Table of density of states near the Fermi level, formation energy and mean nearest-neighbour distance for crystals of space group Pm

The following entries cover 12 crystals of space group Pm. Their density of states near the Fermi level, formation energy and mean nearest-neighbour distance are calculated values, obtained with PBEsol in VASP.

| crystal | DOS within 0.2 eV of the Fermi level (states/eV per atom) | formation energy (eV/atom) | mean nearest-neighbour distance (Å) |
|---|---|---|---|
| BaCaSb4 | 0.27 | -0.68 | 3.0884 |
| NiPdPt2Si4 | 0.28 | -0.68 | 2.3710 |
| CoNi2AuGe4 | 0.34 | -0.24 | 2.3603 |
| Al5Co2Cu | 0.38 | -0.27 | 2.4493 |
| FeNi3B4 | 0.42 | -0.36 | 1.9420 |
| TaW2Mo3 | 0.45 | -0.06 | 2.7071 |
| ZrCoNi2Si4 | 0.45 | -0.56 | 2.3193 |
| Ni3Ag3Bi2 | 0.56 | 0.16 | 2.6134 |
| Al3CoNi3Pt | 0.59 | -0.56 | 2.4395 |
| ZrTiW2Si4 | 0.65 | -0.44 | 2.5130 |
| ZrTiMo2Si4 | 0.70 | -0.57 | 2.5086 |
| ZrHfPdSi | 0.71 | -0.71 | 2.6217 |

Within this set, knowing the mean nearest-neighbour distance of a crystal says little about its density of states near the Fermi level. In this table the highest density of states near the Fermi level belongs to ZrHfPdSi (0.71 states/eV per atom) and the lowest to BaCaSb4 (0.27 states/eV per atom).